This report covers 19 crystals of two elements. Their volume per atom and density were obtained from PBE calculations carried out in VASP and are given in the following table. It should be stated that the mean atomic mass follows from the formula alone and is not a calculated quantity.

| crystal | volume per atom (Å³) | density (g/cm³) | mean atomic mass (u) |
|---|---|---|---|
| SnTe (P4_2/mmc) | 43.37 | 4.7 | 123 |
| In3Sb (P6/mmm) | 38.53 | 5.0 | 117 |
| NbI (P6_3/mmc) | 28.20 | 6.5 | 110 |
| AgSb3 (Cu3Au type) | 25.65 | 7.7 | 118 |
| Sn2P3 (P-3m1) | 24.82 | 4.4 | 66 |
| Ta2Se5 (P6/mmm) | 23.53 | 7.6 | 108 |
| LaO4 (P-4m2) | 21.92 | 3.1 | 41 |
| Ge2P3 (Cmc2_1) | 20.72 | 3.8 | 48 |
| Ti4Ta (P-43m) | 19.46 | 6.4 | 74 |
| Zr3S2 (R-3m) | 19.42 | 5.8 | 68 |
| HfW (WC type) | 18.85 | 16.0 | 181 |
| PtAs3 (Cu3Au type) | 17.87 | 9.8 | 105 |
| SnO2 (Pm) | 14.53 | 5.7 | 50 |
| RuSi3 (Fm-3m) | 13.63 | 5.6 | 46 |
| CaB2 (P6/mmm) | 12.22 | 2.8 | 21 |
| MgB (CsCl type) | 12.10 | 2.4 | 18 |
| GaN (wurtzite) | 11.77 | 5.9 | 42 |
| TaC5 (I4/mmm) | 9.15 | 7.3 | 40 |
| AsH3 (P6_3/mmc) | 8.33 | 3.9 | 19 |

Of the crystals in the table, SnTe has the largest volume per atom, at 43.37 Å³, and AsH3 the smallest, at 8.33 Å³. On the whole, mean atomic mass and volume per atom move in the same direction across the table, although individual crystals depart from this. HfW and Sn2P3 form an exception: the higher mean atomic mass belongs to HfW (181 u, compared with 66 u), whereas its volume per atom (18.85 Å³) is smaller than that of Sn2P3 (24.82 Å³). The 3 crystals that contain tin have a mean volume per atom of 27.57 Å³, compared with 18.83 Å³ for the others.